This table holds the Drude plasma energy, density of states near the Fermi level, maximum zone-centre phonon frequency without LO shift and lattice parameter a of 6 crystals of space group I4_1md. All values were computed in the unnamed code at the PBEsol level.

| crystal | Drude plasma energy (eV) | DOS within 0.2 eV of the Fermi level (states/eV per atom) | max. phonon at Γ, no LO shift (cm⁻¹) | a (Å) |
|---|---|---|---|---|
| WMoC | 4.839 | 0.399 | 742.60 | 4.2705 |
| TiMoC | 3.024 | 0.680 | 712.81 | 4.2187 |
| TiWN | 3.582 | 0.564 | 650.29 | 4.2087 |
| TiMoN | 3.156 | 0.818 | 637.70 | 4.1873 |
| TiSiN | 3.660 | 0.751 | 659.35 | 4.1641 |
| LiAlGe | 4.661 | 0.339 | 385.40 | 4.0596 |

- The Drude plasma energy is highest for WMoC (4.839 eV) and lowest for TiMoC (3.024 eV).
- As a tendency, the crystals with the higher densities of states near the Fermi level are those with the lower Drude plasma energies, with some exceptions.
- One case against the tendency: WMoC has a density of states near the Fermi level of 0.399 states/eV per atom and LiAlGe one of 0.339 states/eV per atom, but the Drude plasma energy of WMoC (4.839 eV) is higher than that of LiAlGe (4.661 eV).
- Averaged over the 3 crystals that contain nitrogen, the Drude plasma energy is 3.466 eV. Over the rest it is 4.175 eV.